**Crystals with the half-Heusler structure that contain ruthenium: calculated Poisson's ratio and band gap**

Below are Poisson's ratio and band gap of 11 crystals with the half-Heusler structure that contain ruthenium. They come from PBEsol calculations run in Quantum ESPRESSO 7.5. With PBEsol, calculated band gaps tend to be smaller than measured ones.

```
crystal  Poisson's ratio  band gap (eV)
AlCuRu            0.4524          0.000
VRuSi             0.4097          0.000
VRuSb             0.3731          0.162
PdRuGe            0.3721          0.000
NbRuBi            0.3607          0.399
NbRuP             0.3475          0.175
TaRuAs            0.3465          0.536
RuWSi             0.3418          0.000
NbRuAs            0.3414          0.278
NbRuSb            0.3308          0.323
ZrRuTe            0.3123          1.003
```

AlCuRu has the highest Poisson's ratio in the table, at 0.4524. ZrRuTe has the lowest, at 0.3123. On the whole, the band gap drops as the Poisson's ratio rises.

The tendency does not hold for NbRuBi and RuWSi. NbRuBi has a higher Poisson's ratio (0.3607 vs. 0.3418). Its band gap is nonetheless larger (0.399 eV vs. 0.000 eV). TaRuAs and NbRuAs are another exception. TaRuAs has the higher Poisson's ratio, at 0.3465 against 0.3414. Yet its band gap is larger, at 0.536 eV against 0.278 eV. Along NbRuP 0.3475, NbRuAs 0.3414, NbRuSb 0.3308, NbRuBi 0.3607, only one element changes, going down its group. The Poisson's ratio rises at some steps and falls at others. Consider TaRuAs and RuWSi. Their Poisson's ratio is almost equal, at 0.3465 and 0.3418. Their band gap is not, at 0.536 eV and 0.000 eV.